**Calculated density and volume per atom for crystals of space group P2**

Listed are 10 crystals of space group P2 with their density and volume per atom, as calculated in UPET with PET-OMat-S. The mean atomic mass was not calculated but followed from the formula.

```
crystal      mean atomic mass (u)  density (g/cm³)  volume per atom (Å³)
SnSiO4                         35             3.95                  14.8
LiAlW2O8                       44             6.86                  10.7
VSn3O8                         45             6.26                  11.8
TiTaVSi6                       50             5.95                  13.9
LiInW2O8                       51             7.03                  12.2
ZrHf2GeO8                      54             6.68                  13.4
TiTaWSi6                       65             7.59                  14.1
ZrWSn2Se4S4                    80             5.09                  26.0
Hg6TeSe3S2                    136             7.90                  28.6
Pb6TeSe3S2                    139             7.65                  30.2
```

In volume per atom, the table spanned 10.7 Å³ (LiAlW2O8) to 30.2 Å³ (Pb6TeSe3S2). A tendency showed between mean atomic mass and volume per atom: the two mostly rose together.

LiInW2O8 and SnSiO4 did not fit the tendency. LiInW2O8 had the higher mean atomic mass, 51 u against 35 u, and still the smaller volume per atom, 12.2 Å³ against 14.8 Å³. Crystals that contain sulfur, 3 in all, averaged 28.3 Å³ in volume per atom, against 13.0 Å³ for the remaining ones.